### Table of mean nearest-neighbour distance, formation energy and density for crystals that contain aluminium

These are my SevenNet-0 results from SevenNet for 13 crystals that contain aluminium, listing the mean nearest-neighbour distance, formation energy and density of each.

```
crystal	structure	mean nearest-neighbour distance (Å)	formation energy (eV/atom)	density (g/cm³)
Mg10AlBi	C2	3.10	-0.01	2.88
Al4NiAg3	R-3m	2.71	-0.12	6.45
AlIn2Sb3	P3m1	2.78	-0.13	5.02
AlCu3	Pmmm	2.57	-0.16	7.24
AlCu3	Pmmn	2.58	-0.20	7.28
Al4GaB3P8	Cm	2.13	-0.29	2.77
Mn2Al2SiGe	P4mm	2.45	-0.29	5.08
V2AlC	P6_3/mmc	2.20	-0.55	4.85
AlGaSe3	C2/m	2.47	-0.66	4.80
ScAlN2	Cm	2.06	-1.50	4.08
Sc2Al2SiO8	C2/m	1.87	-3.02	3.68
YAl3O6	R3	1.92	-3.10	4.46
LaScAl2O6	I-42m	1.99	-3.23	5.33
```

Of all the entries, Mg10AlBi comes out with the largest mean nearest-neighbour distance (3.10 Å), while the smallest mean nearest-neighbour distance belongs to Sc2Al2SiO8 (1.87 Å). In general, the formation energy and the mean nearest-neighbour distance go up together here. Where the formation energy is higher, the mean nearest-neighbour distance tends to be larger too. One case that doesn't fit is Al4GaB3P8 compared with AlGaSe3. The formation energy of Al4GaB3P8 is −0.29 eV/atom and that of AlGaSe3 is −0.66 eV/atom, but the mean nearest-neighbour distance of Al4GaB3P8 (2.13 Å) is smaller than the 2.47 Å of AlGaSe3.